## Crystals of three elements: formation energy and density of states at the Fermi level

VASP 6.6.1 was used with PBEsol to calculate formation energy and density of states at the Fermi level. The calculations cover 15 crystals of three elements. The table below gives the results. Unlike the other values, the mean atomic mass requires no calculation. The formula determines it.

\begin{tabular}{lrrr}
\hline
crystal & formation energy (eV/atom) & DOS at the Fermi level (states/eV per atom) & mean atomic mass (u) \\
\hline
Cd3SeS2 (P-3m1) & -0.506 & 0.1 & 80.05 \\
BePbAs2 (R3m) & 0.085 & 0.1 & 91.51 \\
CoIr3Sn4 (R3) & -0.082 & 0.2 & 138.80 \\
TlIr2Ge2 (P-3m1) & 0.068 & 0.3 & 146.82 \\
ZrWSi4 (F222) & -0.482 & 0.3 & 64.57 \\
HfAlN (Pmn2\_1) & -0.853 & 0.3 & 73.16 \\
WMo3N4 (P-6m2) & -0.600 & 0.3 & 65.96 \\
TlIr2Sn2 (P-3m1) & -0.010 & 0.4 & 165.25 \\
PtIr3Sn4 (R3) & -0.161 & 0.5 & 155.82 \\
In2TeS (R-3m) & -0.334 & 0.5 & 97.32 \\
ZnAlC (half-Heusler) & 0.798 & 0.5 & 34.79 \\
TaAl2Ni (I-4m2) & -0.214 & 0.7 & 73.40 \\
RuMoP (P-62m) & -0.298 & 0.8 & 76.00 \\
CoIrRu (P3m1) & 0.090 & 1.2 & 117.41 \\
DyAuSn (P6\_3mc) & -0.875 & 2.7 & 159.39 \\
\hline
\end{tabular}

No clear tendency links the density of states at the Fermi level to the mean atomic mass in these data.